# Crystals of three elements: density, formation energy, mean nearest-neighbour distance and minimum direct gap

Here are density, formation energy, mean nearest-neighbour distance and minimum direct gap for 9 crystals of three elements. Every value was calculated with LDA, using VASP.

\begin{tabular}{lrrrr}
\hline
crystal & density (g/cm³) & formation energy (eV/atom) & mean nearest-neighbour distance (Å) & minimum direct gap (eV) \\
\hline
VInO4 (Cmcm) & 4.8 & -2.3588 & 1.77 & 3.134 \\
LiAlO2 (P6\_3/mmc) & 2.9 & -2.8901 & 1.78 & 4.066 \\
AlGaO3 (C2/m) & 5.0 & -2.8604 & 1.83 & 3.421 \\
Ga5InN6 (P3m1) & 6.5 & -0.6644 & 1.94 & 0.932 \\
ScAgO2 (P3m1) & 5.3 & -2.1554 & 1.99 & 0.606 \\
TaBiO4 (Cmcm) & 9.1 & -2.5748 & 2.02 & 2.686 \\
LaAlO3 (P3m1) & 5.6 & -3.1501 & 2.04 & 2.793 \\
LaInO3 (P3m1) & 7.2 & -2.7281 & 2.24 & 1.725 \\
Ag2ICl (R-3m) & 7.0 & -0.4260 & 2.78 & 0.260 \\
\hline
\end{tabular}

The largest mean nearest-neighbour distance in the table belongs to Ag2ICl at 2.78 Å, and the smallest to VInO4 at 1.77 Å. In general, a higher density comes with a larger mean nearest-neighbour distance in this table. Against the tendency, TaBiO4 and Ag2ICl stand the other way round in mean nearest-neighbour distance: TaBiO4 has the higher density (9.1 g/cm³ vs. 7.0 g/cm³), but a mean nearest-neighbour distance of 2.02 Å, which is smaller than 2.78 Å.